Worked example: band gaps of crystals that contain magnesium

In this exercise we work with 8 crystals that contain magnesium, whose band gaps were computed at the revPBE level in Quantum ESPRESSO. The crystal structures used here had previously been relaxed with PBEsol. Mean atomic masses need no calculation of this kind, since they follow from the formula.

```
crystal             mean atomic mass (u)  band gap (eV)
MgHgO2 (P3m1)                       64.2          0.000
MgHf2CdO6 (R3)                      59.0          3.842
SrMg2Bi2 (P-3m1)                   110.8          0.616
MgO (P4_2/mnm)                      20.2          3.660
SrMg2As2 (P-3m1)                    57.2          1.356
SrMg2Sb2 (P-3m1)                    76.0          0.984
MgAg3 (Cu3Au type)                  87.0          0.000
MgNb2O6 (Pbcn)                      34.0          3.731
```

Going down a group for a single element gives the series SrMg2As2 1.356 eV, SrMg2Sb2 0.984 eV, SrMg2Bi2 0.616 eV, along which the band gap decreases at every step. As a rule, though not without exceptions, a larger band gap goes with a lower mean atomic mass in this table. MgHf2CdO6 runs against this trend. Its band gap is larger than that of MgO (3.842 eV against 3.660 eV), yet its mean atomic mass is higher (59.0 u against 20.2 u). Splitting the table helps. For the 4 crystals that contain oxygen, the mean band gap is 2.808 eV, and for the remaining ones it is 0.739 eV.